### Calculated volume per atom and density of crystals that contain hydrogen

The table lists the volume per atom and density of 18 crystals that contain hydrogen, calculated with PBE in VASP. The mean atomic mass is derived from the composition and does not depend on the calculations.

```
crystal,structure,volume per atom (Å³),density (g/cm³),mean atomic mass (u)
Li3H2,R32,10.0,0.8,4.57
AlH5,Cmmm,8.8,1.0,5.34
NaH4,Fmmm,9.3,1.0,5.40
TiH5,P1,7.9,1.8,8.82
CuH3,P4/mmm,5.3,5.2,16.64
HfH8,I4/mmm,5.5,6.3,20.73
CuH2,P4_2/mcm,8.7,4.2,21.85
RuH4Cl,P4/mmm,9.3,4.2,23.43
Cu2H3,P6/mmm,9.2,4.7,26.02
RuH2Cl,P-3m1,10.0,5.8,34.63
SnH2,Fm-3m,15.5,4.3,40.24
TlH4,Fd-3m,10.8,6.4,41.68
Hf2H5,P-6m2,10.0,8.6,51.72
Sn2H3Br,P-4m2,19.2,4.6,53.39
Sn2H3Br,C2/m,17.5,5.1,53.39
SnH,I4/mmm,15.6,6.4,59.86
CsTl2H3,P6/mmm,23.4,6.4,90.78
Hf4H3,P-42m,14.1,12.1,102.43
```

Crystals with a higher mean atomic mass mostly have a larger volume per atom as well. The tendency fails for CuH2 and Li3H2. Although CuH2 has the higher mean atomic mass, 21.85 u against 4.57 u, its volume per atom of 8.7 Å³ is smaller than the 10.0 Å³ of Li3H2. Sn2H3Br (P-4m2) and Hf4H3 form another exception. Although Hf4H3 has the higher mean atomic mass of the two, at 102.43 u compared with 53.39 u, its volume per atom of 14.1 Å³ is smaller than the 19.2 Å³ of Sn2H3Br (P-4m2). In this set, CuH3 has the smallest volume per atom, 5.3 Å³, and CsTl2H3 the largest, 23.4 Å³.